Calculated defect formation energy, outward shift of the neighbours and density of states near the Fermi level: point defects in crystals that contain tellurium

The table below lists the defect formation energy, outward shift of the neighbours and density of states near the Fermi level of 8 point defects in crystals that contain tellurium, calculated with PBEsol in VASP.

| crystal | crystal structure | defect | defect formation energy (eV) | mean outward shift of neighbours (Å) | DOS within 0.4 eV of the Fermi level (states/eV per atom) |
|---|---|---|---|---|---|
| InAgTeS | R3m | Ag-on-Te antisite, cell of 28 atoms | 0.9 | -0.09 | 0.33 |
| PdTeSe | P3m1 | Pd vacancy, cell of 26 atoms | 1.6 | 0.24 | 0.44 |
| Mn2ZnTe3 | P-3m1 | Zn vacancy, cell of 23 atoms | -0.3 | 0.04 | 0.59 |
| ReMoTe2S2 | Imm2 | S-on-Re antisite, cell of 24 atoms | 2.7 | -0.22 | 0.41 |
| ZrTe | WC type | Zr vacancy, cell of 35 atoms | 0.3 | -0.04 | 0.43 |
| PtTeSe | P2_1/m | Se-on-Pt antisite, cell of 24 atoms | 1.4 | 0.17 | 0.35 |
| CdSnTeSe | R3m | Sn vacancy, cell of 27 atoms | 0.6 | 0.04 | 0.26 |
| NiTeSe | P3m1 | Se vacancy, cell of 26 atoms | 1.4 | 0.19 | 0.51 |

With 2.7 eV, the defect formation energy of the S-on-Re antisite in ReMoTe2S2 is the highest in this table. The defect formation energy of the Zn vacancy in Mn2ZnTe3, -0.3 eV, is the lowest. If you sort the crystals by outward shift of the neighbours, the defect formation energy column shows no clear pattern. All defects here carry no charge. Their energies refer to atoms exchanged with the pure elements.